### Calculated Fermi velocity and formation energy of crystals that contain zirconium

Given below are Fermi velocity and formation energy of 7 crystals that contain zirconium, as calculated with PBEsol using ABINIT.

\begin{tabular}{lrrr}
\hline
crystal & structure & mean Fermi velocity (×10⁵ m/s) & formation energy (eV/atom) \\
\hline
ZrCrN2 & P4/mmm & 5.78 & -1.20 \\
ZrSi & Cmmm & 4.96 & -0.64 \\
ZrHfGeN & R3m & 6.07 & -1.23 \\
ZrMoN2 & P-6m2 & 2.63 & -1.07 \\
ZrN & rock salt & 10.30 & -1.97 \\
ZrHfCN & R3m & 8.49 & -1.52 \\
ZrHfSiN & R3m & 5.76 & -1.19 \\
\hline
\end{tabular}

A higher Fermi velocity mostly goes with a lower formation energy here. The trend is not followed by ZrSi and ZrMoN2. The Fermi velocity of ZrSi is higher (4.96 ×10⁵ m/s, against 2.63 ×10⁵ m/s for ZrMoN2), while the formation energy of ZrSi, at −0.64 eV/atom, is higher than the −1.07 eV/atom of ZrMoN2.